You'll find 7 films with (0001) faces listed below together with their surface energy, work function and density of states near the Fermi level, each calculated with PBE using VASP.

```
crystal       crystal structure    film  surface energy (J/m²)  work function (eV)  DOS within 0.2 eV of the Fermi level (states/eV per atom)
Mg3Au(0001)            P6_3/mmc  17.2 Å                  0.876                3.29                                                        0.3
Li3Al2(0001)               R-3m  14.1 Å                  1.898                4.18                                                        0.5
Pb(0001)                    hcp  14.9 Å                  0.322                3.77                                                        0.7
K(0001)                     hcp   7.8 Å                  0.104                2.46                                                        0.8
WPb2(0001)               P6_222  12.7 Å                  0.375                4.11                                                        0.8
Co(0001)                    hcp  10.1 Å                  2.139                4.94                                                        1.0
NbCo3(0001)            P6_3/mmc   6.2 Å                  2.633                4.92                                                        1.9
```

NbCo3(0001) has the highest surface energy in the table, at 2.633 J/m², and K(0001) the lowest, at 0.104 J/m². In most cases a larger work function goes with a higher surface energy, although there are exceptions. The trend breaks down for Pb(0001) and Mg3Au(0001). Although Pb(0001) has the larger work function of the two (3.77 eV and 3.29 eV), its surface energy is lower than that of Mg3Au(0001) (0.322 J/m² and 0.876 J/m²). Although Li3Al2(0001) and WPb2(0001) share nearly the same work function, 4.18 eV against 4.11 eV, the surface energy of Li3Al2(0001) is 1.898 J/m² and that of WPb2(0001) is 0.375 J/m², a clear difference.